Calculated volume per atom and longitudinal speed of sound for crystals of space group R-3m that contain antimony

We use UPET 0.3.1 with PET-MAD-S 1.6 to calculate the volume per atom and longitudinal speed of sound of 12 crystals of space group R-3m that contain antimony. The table shows the results. We obtain the mean atomic mass from the formula, not from the calculations.

| crystal | volume per atom (Å³) | longitudinal speed of sound (km/s) | mean atomic mass (u) |
|---|---|---|---|
| Rb2KAu3Sb2 | 32.693 | 2.12 | 131 |
| Sb | 31.696 | 3.14 | 122 |
| InSb | 28.080 | 3.50 | 118 |
| GaInSb2 | 25.779 | 3.49 | 107 |
| MgSn2Sb2 | 28.502 | 3.52 | 101 |
| LiSbTe2 | 28.282 | 3.18 | 96 |
| ScGaSb2 | 24.909 | 4.03 | 90 |
| CaGa2Sb2 | 28.031 | 4.00 | 85 |
| Zn6Sb3As | 23.452 | 3.60 | 83 |
| K4CdSb2 | 44.909 | 2.70 | 73 |
| LiSbSe2 | 23.165 | 3.72 | 72 |
| LiSbS2 | 20.363 | 4.58 | 48 |

At 4.58 km/s, the longitudinal speed of sound of LiSbS2 is the highest longitudinal speed of sound in the table. The lowest longitudinal speed of sound belongs to Rb2KAu3Sb2, with 2.12 km/s. Crystals with a larger volume per atom tend to have a lower longitudinal speed of sound.

MgSn2Sb2 does not follow this trend. Its volume per atom is larger than that of GaInSb2 (28.502 Å³ against 25.779 Å³), but its longitudinal speed of sound is higher (3.52 km/s against 3.49 km/s). Likewise, ScGaSb2 does not follow the tendency when we compare it with LiSbSe2. Its volume per atom is larger, 24.909 Å³ against 23.165 Å³, but its longitudinal speed of sound is higher, 4.03 km/s against 3.72 km/s.